The lattice parameter a and phonon-limited resistivity at 300 K of crystals of space group I4/mmm that contain platinum

For 13 crystals of space group I4/mmm that contain platinum we have calculated the lattice parameter a and phonon-limited resistivity at 300 K with r2SCAN, using the unnamed plane-wave code, and the results are collected in the following table.

| crystal | a (Å) | resistivity from phonons at 300 K (μΩ cm) |
|---|---|---|
| Cu3Pt | 3.731 | 3 |
| Pt | 3.379 | 5 |
| Pt2Ge | 3.972 | 6 |
| PtRh3 | 3.834 | 6 |
| CuPt2 | 2.733 | 11 |
| PdPt2 | 2.781 | 11 |
| Pt3Re | 3.879 | 11 |
| AuPt2 | 2.812 | 13 |
| Pd3Pt | 3.921 | 13 |
| Pt3Mo | 3.880 | 14 |
| AuPt3 | 3.996 | 15 |
| AgPt2 | 2.759 | 17 |
| CuPt3 | 3.870 | 24 |

In the table, CuPt3 has the highest phonon-limited resistivity at 300 K and Cu3Pt the lowest, with values of 24 μΩ cm and 3 μΩ cm respectively. The lattice parameter a does not appear to follow the phonon-limited resistivity at 300 K in any clear way across this table.